Mean nearest-neighbour distance and Young's modulus in a set of crystals that contain neodymium

Listed below are 6 crystals that contain neodymium together with their mean nearest-neighbour distance and Young's modulus, each obtained from a SevenNet-l3i5 calculation in SevenNet.

```
crystal     structure  mean nearest-neighbour distance (Å)  Young's modulus (GPa)
NdCoNi2B4          Pm                                 2.02                    194
NdYTa2O8           P2                                 2.00                    163
NdFeCoGe2       I-4m2                                 2.51                    128
Nd2Ti2SeO5     P4/mmm                                 2.19                    110
NdNi3C          Pm-3m                                 2.17                     81
NaNdMgHg        F-43m                                 3.28                     11
```

At 194 GPa, the Young's modulus of NdCoNi2B4 exceeds that of every other entry, and at 11 GPa, the Young's modulus of NaNdMgHg is below all the rest. There is a general tendency for the Young's modulus to be lower where the mean nearest-neighbour distance is larger, although the pattern is not strict. One departure from the trend involves NdFeCoGe2 and NdNi3C. The mean nearest-neighbour distance is 2.51 Å for NdFeCoGe2 and 2.17 Å for NdNi3C, whereas the Young's modulus is 128 GPa and 81 GPa respectively, so the Young's modulus of NdFeCoGe2 is higher despite its larger mean nearest-neighbour distance.